We calculated the band gap on the k-point mesh, volume per atom and maximum atomic spin moment for 9 crystals that contain iron, using PBE+U in VASP 6.6.1, and collected the results in the table that follows. A gap below 0.1 eV counts as zero.

| crystal | structure | gap on the k-point mesh (eV) | volume per atom (Å³) | max. spin moment of an atom (μB) |
|---|---|---|---|---|
| Sr4Fe2O7 | Cmce | 2.26 | 14.9 | 4.14 |
| Ba4Fe3F14 | P-62m | 3.71 | 16.3 | 3.77 |
| VFe3O6 | R3 | 1.65 | 10.5 | 4.25 |
| Cs2Fe2O3 | I2_13 | 2.11 | 25.1 | 3.64 |
| Fe2CoO3 | Immm | 1.82 | 10.3 | 3.70 |
| CsFeF3 | P6_3/mmc | 3.45 | 17.0 | 3.80 |
| SrInFeF7 | C2/c | 2.34 | 14.1 | 3.77 |
| SrAl2Fe2O7 | C2/c | 3.16 | 14.5 | 4.22 |
| Ca5V3Fe2O14 | P1 | 1.85 | 12.8 | 3.75 |

- Of all the crystals here, the band gap on the k-point mesh is largest for Ba4Fe3F14 (3.71 eV) and smallest for VFe3O6 (1.65 eV).
- There is a tendency here: where the volume per atom is larger, the band gap on the k-point mesh is usually larger too.
- The tendency does not hold for every pair. Cs2Fe2O3 has the larger volume per atom (25.1 Å³ against 14.5 Å³ for SrAl2Fe2O7), yet its band gap on the k-point mesh of 2.11 eV is smaller than that of SrAl2Fe2O7, at 3.16 eV.
- The 6 crystals that contain oxygen have a mean band gap on the k-point mesh of 2.14 eV, while the others average 3.17 eV.